**Calculated bulk modulus, shear modulus, mean nearest-neighbour distance and density for crystals of space group R3m that contain sulfur**

For 7 crystals of space group R3m that contain sulfur, the table gives the bulk modulus, shear modulus, mean nearest-neighbour distance and density. These values come from calculations with PET-OMAD-S, carried out in UPET.

| crystal | bulk modulus (GPa) | shear modulus (GPa) | mean nearest-neighbour distance (Å) | density (g/cm³) |
|---|---|---|---|---|
| MgSnSeS | 61 | 30.71 | 2.737 | 4.8 |
| Na2Cd3SeS3 | 39 | 13.99 | 2.604 | 4.1 |
| NbAu3Se3S | 37 | 21.03 | 2.441 | 7.4 |
| NbAu3SeS3 | 40 | 22.22 | 2.407 | 6.9 |
| Zn2TeS | 58 | 25.29 | 2.399 | 5.1 |
| Mg2Zn3TeS4 | 59 | 21.12 | 2.385 | 3.7 |
| Zn5SeS4 | 72 | 32.89 | 2.328 | 4.5 |

No crystal in the table exceeds Zn5SeS4 in shear modulus, which reaches 32.89 GPa there, and none falls below Na2Cd3SeS3, at 13.99 GPa. The shear modulus and the bulk modulus tend to move together. A higher shear modulus usually comes with a higher bulk modulus, but not in every case.

The tendency does not always hold. For NbAu3Se3S the shear modulus is 21.03 GPa, for Na2Cd3SeS3 it is 13.99 GPa. The bulk modulus of NbAu3Se3S is 37 GPa, which is lower than the 39 GPa of Na2Cd3SeS3. Compare NbAu3Se3S with Mg2Zn3TeS4. The shear modulus is almost equal (21.03 GPa against 21.12 GPa), while the bulk modulus is 37 GPa for the one and 59 GPa for the other.